Crystals of space group P-4m2: minimum optical phonon frequency, maximum zone-centre phonon frequency without LO shift and lattice parameter a

Here we have 16 crystals of space group P-4m2, and for each one the table lists the minimum optical phonon frequency, maximum zone-centre phonon frequency without LO shift and lattice parameter a, which we calculated with SevenNet-0+D3(BJ) in SevenNet 0.13.0.

```
crystal	min. optical phonon at Γ (cm⁻¹)	max. phonon at Γ, no LO shift (cm⁻¹)	a (Å)
NbAlO4	-113	717.78	3.40
Zr3GeO8	-171	674.08	3.56
LuNbO4	-86	656.25	3.56
YNbO4	-107	651.84	3.59
ScNbO4	-80	649.95	3.51
ZrHfO4	64	639.60	3.60
GaBSb2	79	536.24	3.85
Al4Sb3P	50	362.46	4.19
Al4BiSb3	45	311.37	4.38
GaAlSb2	68	309.59	4.34
Ga4Sb3P	42	300.63	4.17
In4Sb3P	34	269.15	4.48
CuAgCl2	29	234.58	3.77
In2BiAs	40	190.66	4.46
GaInSb2	51	184.34	4.47
HgCdTe2	19	145.23	4.63
```

Among these crystals, NbAlO4 has the highest maximum zone-centre phonon frequency without LO shift, 717.78 cm⁻¹, while HgCdTe2 has the lowest, 145.23 cm⁻¹. Now compare lattice parameter a with maximum zone-centre phonon frequency without LO shift: crystals with a larger lattice parameter a mostly have a lower maximum zone-centre phonon frequency without LO shift. If you compare Al4BiSb3 with CuAgCl2, it goes against the trend. Al4BiSb3 has the larger lattice parameter a (4.38 Å against 3.77 Å), and still its maximum zone-centre phonon frequency without LO shift (311.37 cm⁻¹) is higher than that of CuAgCl2 (234.58 cm⁻¹). Likewise for In4Sb3P and In2BiAs: In4Sb3P comes with the larger lattice parameter a (4.48 Å versus 4.46 Å), and still the maximum zone-centre phonon frequency without LO shift of In4Sb3P is higher than that of In2BiAs, 269.15 cm⁻¹ as opposed to 190.66 cm⁻¹.

In this table, a negative frequency stands for an imaginary one. An imaginary frequency tells us the structure is not stable in this form.